For 8 crystals of space group R3m, the table gives the volume per atom and minimum direct gap as SOGGA calculations in VASP yield them. The calculations play no part in the mean atomic mass, which the formula already gives.

```
crystal      mean atomic mass (u)  volume per atom (Å³)  minimum direct gap (eV)
SiC                          20.0                  10.3                      3.0
Zn3BeSeS3                    47.5                  18.4                      2.4
MgZn3SeS3                    49.4                  20.6                      2.0
Zn3CdSeS3                    60.5                  21.1                      1.5
Zn3HgSeS3                    71.5                  21.2                      1.0
Mg2Zn3TeSe4                  68.8                  24.8                      0.5
ZnHg2PbTe4                  148.0                  34.8                      0.3
MgHg2PbTe4                  142.9                  36.5                      0.3
```

MgHg2PbTe4 has the largest volume per atom in the table, 36.5 Å³, and SiC the smallest, 10.3 Å³. The table shows a tendency for the volume per atom to decrease as the minimum direct gap increases. The calculations say nothing about whether each of these crystals can be made, and some remain purely on paper.